# Films with (010) faces that contain molybdenum: calculated surface energy, work function and density of states near the Fermi level

This memo covers 11 films with (010) faces that contain molybdenum. Their surface energy, work function and density of states near the Fermi level come from PBE calculations run in Quantum ESPRESSO and are given in the table that follows.

| crystal | crystal structure | film | surface energy (J/m²) | work function (eV) | DOS within 0.2 eV of the Fermi level (states/eV per atom) |
|---|---|---|---|---|---|
| MoSi2C3(010) | Imm2 | 4.8 Å | 1.5 | 5.317 | 0.15 |
| HfMo(010) | Cmmm | 9.8 Å | 1.6 | 4.097 | 1.14 |
| HfMoP2(010) | Imm2 | 6.8 Å | 2.0 | 4.600 | 0.67 |
| TiMo2(010) | Fmmm | 9.1 Å | 2.4 | 4.528 | 1.10 |
| NbMo(010) | Cmmm | 9.2 Å | 2.4 | 4.458 | 0.92 |
| Mo2C(010) | Pbcn | 9.1 Å | 3.0 | 4.173 | 0.72 |
| WMo(010) | Cmmm | 18.0 Å | 3.0 | 4.694 | 0.65 |
| W5Mo(010) | Cmmm | 4.5 Å | 3.0 | 4.540 | 1.03 |
| W2Mo(010) | Fmmm | 11.3 Å | 3.1 | 4.672 | 0.73 |
| W4Mo(010) | Fmmm | 6.7 Å | 3.3 | 4.833 | 0.94 |
| WMoC(010) | P2_12_12 | 7.8 Å | 3.3 | 3.821 | 0.67 |

There is no clear connection here between surface energy and work function. Averaged over the 5 crystals that contain tungsten, the surface energy is 3.1 J/m², compared with 2.1 J/m² for the remaining crystals.